Comparing volume per atom and density across crystals of two elements

For 7 crystals of two elements, we compute the volume per atom and density with BLYP+D3(BJ), using the unnamed plane-wave code, and collect the results in the table below. Unlike the other columns, the mean atomic mass is not a calculated result but follows from the formula.

```
crystal  structure  volume per atom (Å³)  mean atomic mass (u)  density (g/cm³)
CoO      rock salt                  9.65                  37.5              6.4
SiC         P6_3mc                 10.24                  20.0              3.3
LaH3         Fm-3m                 10.46                  35.5              5.6
TiO2          C2/m                 10.91                  26.6              4.1
TaN          P-62m                 11.35                  97.5             14.3
GeAs          I4mm                 20.55                  73.8              6.0
BiTe     rock salt                 33.29                 168.3              8.4
```

Most crystals follow one pattern here: the higher the mean atomic mass, the larger the volume per atom. The trend breaks for CoO and TiO2. Although the mean atomic mass of CoO is higher (37.5 u, compared with 26.6 u for TiO2), the volume per atom of CoO is smaller (9.65 Å³, compared with 10.91 Å³). The largest volume per atom we find is that of BiTe, 33.29 Å³, and the smallest volume per atom is that of CoO, 9.65 Å³.